# Crystals of space group I-42m: lattice parameter a, effective hole mass and density

Below are lattice parameter a, effective hole mass and density of 9 crystals of space group I-42m. We calculated them with CP2K at the PBE level.

```
crystal     a (Å)  hole mass (mₑ)  density (g/cm³)
LaScAl2O6  5.2804            1.05             5.31
Hf3SnS8    6.2068            0.60             6.04
Li3PTe4    6.4262            0.68             3.94
KScTi2O6   5.3588            1.08             4.07
BaSn2PbO6  5.8833            1.64             7.64
Mg4TeSe2S  6.1046            0.55             3.05
Zr2HfSnO8  5.1273            1.59             7.23
Hf3TiS8    6.1541            0.55             5.73
Al4As3P    5.6839            0.26             3.29
```

BaSn2PbO6 has the largest effective hole mass here (1.64 mₑ). Al4As3P has the smallest (0.26 mₑ). Crystals with a higher density mostly have a larger effective hole mass as well. Hf3SnS8 and KScTi2O6 go against this tendency. Hf3SnS8 has the higher density (6.04 g/cm³ against 4.07 g/cm³), but its effective hole mass is smaller (0.60 mₑ against 1.08 mₑ). Another exception is Hf3TiS8 compared with Li3PTe4. The higher density belongs to Hf3TiS8, with 5.73 g/cm³ versus 3.94 g/cm³ for Li3PTe4. The effective hole mass of Hf3TiS8 is still smaller, at 0.55 mₑ versus 0.68 mₑ for Li3PTe4. Averaged over the 4 crystals that contain oxygen, the effective hole mass is 1.34 mₑ. For the rest it is 0.53 mₑ.

Measured volumes are usually a bit smaller than those from PBE. So densities from PBE are usually a bit too low.